Table of defect formation energy and outward shift of the neighbours for point defects in crystals that contain gallium

This table covers 6 point defects in crystals that contain gallium. Listed are defect formation energy and outward shift of the neighbours, calculated at the PET-OMAD-S level with UPET 0.3.1.

| crystal | crystal structure | defect | defect formation energy (eV) | mean outward shift of neighbours (Å) |
|---|---|---|---|---|
| GaInBiSb | R3m | Sb vacancy, cell of 27 atoms | 1.30 | -0.76 |
| AlGa2Sb2As | Imm2 | Ga vacancy (next to 4 Sb), cell of 29 atoms | 1.95 | -0.42 |
| GaIn2As3 | I-4m2 | As vacancy (next to 4 In), cell of 29 atoms | 1.96 | -0.40 |
| GaP | R-3m | P vacancy, +0.75% biaxial strain in the (0001) plane, cell of 27 atoms | 1.90 | -0.28 |
| Ti2AlGa | Cmmm | Al vacancy, cell of 31 atoms | 2.55 | -0.02 |
| GaInSb2 | R3m | In-on-Ga antisite (site 1 of 2), cell of 32 atoms | 0.07 | 0.11 |

The In-on-Ga antisite in GaInSb2 has the largest outward shift of the neighbours, 0.11 Å, and the Sb vacancy in GaInBiSb the smallest, -0.76 Å. No clear link between outward shift of the neighbours and defect formation energy appears in these data. The defects are neutral. Their energies are for atoms exchanged with the pure elements.